# Computed minimum direct gap and effective hole mass of selected crystals of space group Cmcm

Table contents: minimum direct gap and effective hole mass of 6 crystals of space group Cmcm, from PBE calculations performed with GPAW 26.7.0. The calculations used structures relaxed at the r2SCAN level. The mean atomic mass is not a calculated quantity. It follows directly from the chemical formula.

| crystal | minimum direct gap (eV) | hole mass (mₑ) | mean atomic mass (u) |
|---|---|---|---|
| InBr | 1.3 | 0.321 | 97.36 |
| TlBr | 2.1 | 0.451 | 142.14 |
| CsCu2I3 | 2.1 | 1.381 | 106.78 |
| CsCu2Br3 | 1.5 | 1.833 | 83.29 |
| TlCu2Br3 | 1.8 | 1.147 | 95.20 |
| Cu2AgBr3 | 0.8 | 8.162 | 79.11 |

Crystals with a larger minimum direct gap tend to have a higher mean atomic mass. For CsCu2Br3 and InBr the trend does not hold: CsCu2Br3 has the larger minimum direct gap (1.5 eV, 1.3 eV for InBr), and its mean atomic mass of 83.29 u is lower than the 97.36 u of InBr.